Table of elastic constant C11, shear modulus and longitudinal speed of sound for crystals of four elements

Below are 8 crystals of four elements with their elastic constant C11, shear modulus and longitudinal speed of sound. The values come from PET-OMat-S calculations in UPET 0.3.1.

<table>
<tr><th>crystal</th><th>structure</th><th>C11 (GPa)</th><th>shear modulus (GPa)</th><th>longitudinal speed of sound (km/s)</th></tr>
<tr><td>TaNbCN</td><td>R-3m</td><td>482.5</td><td>137.2</td><td>6.55</td></tr>
<tr><td>Hf2NbCN2</td><td>P3m1</td><td>435.0</td><td>144.6</td><td>6.19</td></tr>
<tr><td>V3WSi2C2</td><td>P3m1</td><td>330.0</td><td>118.2</td><td>7.06</td></tr>
<tr><td>VW2Si5Ge</td><td>I4mm</td><td>318.5</td><td>143.5</td><td>6.69</td></tr>
<tr><td>HfTi3Al2C2</td><td>P3m1</td><td>276.2</td><td>102.4</td><td>6.92</td></tr>
<tr><td>Mg2ZnCdO4</td><td>R-3m</td><td>258.4</td><td>71.1</td><td>6.56</td></tr>
<tr><td>ZrHfAl2Au2</td><td>P-62m</td><td>188.8</td><td>57.7</td><td>4.40</td></tr>
<tr><td>Mg4TiSiO8</td><td>P3m1</td><td>144.1</td><td>49.8</td><td>7.36</td></tr>
</table>

At 144.6 GPa, the shear modulus of Hf2NbCN2 is the highest in the table. That of Mg4TiSiO8, 49.8 GPa, is the lowest. There is a general tendency for the elastic constant C11 to increase with the shear modulus. Hf2NbCN2 and TaNbCN go against this: Hf2NbCN2 has the higher shear modulus (144.6 GPa against 137.2 GPa), yet its elastic constant C11 is lower (435.0 GPa against 482.5 GPa). The mean shear modulus is 125.6 GPa over the 4 crystals that contain carbon and 80.5 GPa over the remainder.